## Crystals of space group F-43m that contain ruthenium compared by lattice parameter a and density of states near the Fermi level

The table below lists the lattice parameter a and density of states near the Fermi level of 10 crystals of space group F-43m that contain ruthenium, calculated with r2SCAN in VASP. Not every crystal here has necessarily been made. Calculations like these cannot tell which ones can be, and some exist only on paper.

\begin{tabular}{lrr}
\hline
crystal & a (Å) & DOS within 0.2 eV of the Fermi level (states/eV per atom) \\
\hline
AlCoAgRu & 6.08 & 0.7 \\
LaTiRuSnO6 & 7.87 & 0.3 \\
TiTaCuRu & 6.21 & 0.7 \\
TaAlAgRu & 6.31 & 0.9 \\
HfInIrRu & 6.43 & 0.1 \\
AlAgRhRu & 6.14 & 1.1 \\
HfTlIrRu & 6.48 & 0.2 \\
TaNbRuW & 6.37 & 0.5 \\
AlNiAgRu & 6.04 & 1.0 \\
TaRuWMo & 6.30 & 0.7 \\
\hline
\end{tabular}

Crystals with a larger lattice parameter a mostly have a lower density of states near the Fermi level. It does not hold for LaTiRuSnO6 and HfInIrRu. Here the crystal with the larger lattice parameter a, LaTiRuSnO6 (7.87 Å against 6.43 Å), is also the one whose density of states near the Fermi level is higher (0.3 states/eV per atom against 0.1 states/eV per atom).

The same break in the trend shows up for TaAlAgRu and AlCoAgRu. Although TaAlAgRu has the larger lattice parameter a of the two (6.31 Å versus 6.08 Å), its density of states near the Fermi level (0.9 states/eV per atom) is higher than that of AlCoAgRu (0.7 states/eV per atom). Splitting the table helps here: 4 crystals contain silver, with a mean lattice parameter a of 6.14 Å, against 6.61 Å for the others. AlCoAgRu and AlAgRhRu have nearly the same lattice parameter a (6.08 Å and 6.14 Å) but clearly different densities of states near the Fermi level (0.7 states/eV per atom and 1.1 states/eV per atom). The largest lattice parameter a belongs to LaTiRuSnO6, and the smallest to AlNiAgRu.